# Change in volume per atom and distance to the site's neighbours for a set of point defects in crystals that contain boron

The table below lists the change in volume per atom and distance to the site's neighbours of 12 point defects in crystals that contain boron, all calculated with PET-MAD-S 1.6 in UPET 0.3.1.

| crystal | crystal structure | defect | change in volume (%) | mean distance to neighbours (Å) |
|---|---|---|---|---|
| B6AsP5 | Cm | Se-doped, cell of 24 atoms | 1.80 | 2.089 |
| YB4 | P4/mbm | P-doped, cell of 40 atoms | 2.17 | 1.881 |
| GaBAs2 | R3m | Al-doped, cell of 28 atoms | 0.21 | 2.365 |
| Mo4BP2C | P-3m1 | Cl-doped, cell of 32 atoms | 1.03 | 2.688 |
| B3P2N | Cmc2_1 | O-doped, cell of 48 atoms | 1.30 | 1.816 |
| YNi2B2C | I4/mmm | 25% Au | 6.50 | 2.305 |
| LaB6 | Pm-3m | Ca-doped, cell of 28 atoms | -0.45 | 3.057 |
| Al2BAs3 | P3m1 | P-doped, cell of 24 atoms | -1.04 | 1.989 |
| WB3 | R-3m | Al-doped, cell of 32 atoms | 3.14 | 1.979 |
| Al3B5As8 | Cm | 20% Si | 5.23 | 2.315 |
| MoB2 | P6/mmm | Al-doped, cell of 24 atoms | 6.78 | 2.013 |
| NaPt3B | P6/mmm | 16.7% Se | 4.72 | 2.363 |

Knowing the distance to the site's neighbours of a crystal in this table tells us little about its change in volume per atom.